Density and volume per atom, calculated with LDA in VASP 6.6.1, for 11 crystals that contain silicon. Values are below. Mean atomic mass is not a calculated result. It follows from the formula.

| crystal | structure | density (g/cm³) | mean atomic mass (u) | volume per atom (Å³) |
|---|---|---|---|---|
| TaSi2 | P6_222 | 9.31 | 79.04 | 14.09 |
| HfSi2 | Cmcm | 8.34 | 78.22 | 15.58 |
| SiTe | P6/mmm | 5.62 | 77.84 | 23.00 |
| Ni3Si | Cu3Au type | 8.41 | 51.04 | 10.08 |
| Ti5Si | R32 | 4.86 | 44.57 | 15.22 |
| CoSi | rock salt | 6.05 | 43.51 | 11.95 |
| Si7Ge | P-43m | 2.80 | 33.65 | 19.97 |
| CaAlSiH | P3m1 | 2.47 | 24.04 | 16.19 |
| Si3N4 | I-43d | 3.53 | 20.04 | 9.43 |
| SiO2 | Pbcn | 4.41 | 20.03 | 7.54 |
| SiO2 | P6_322 | 2.15 | 20.03 | 15.48 |

For density, TaSi2 is at the top with 9.31 g/cm³ and SiO2 (P6_322) at the bottom with 2.15 g/cm³. Trend: higher mean atomic mass, higher density. It holds for most rows, not all. Not all pairs follow. For CaAlSiH, mean atomic mass is 24.04 u and density is 2.47 g/cm³. For SiO2 (Pbcn), mean atomic mass is 20.03 u and density is 4.41 g/cm³. So the higher mean atomic mass comes with the lower density here. Volume per atom: 16.19 Å³ for CaAlSiH, 7.54 Å³ for SiO2 (Pbcn). Density is mean atomic mass over volume per atom. So CaAlSiH is less dense than SiO2 (Pbcn), although its atoms are heavier. TaSi2 and SiTe barely differ in mean atomic mass (79.04 u, 77.84 u). In density they are well apart (9.31 g/cm³, 5.62 g/cm³).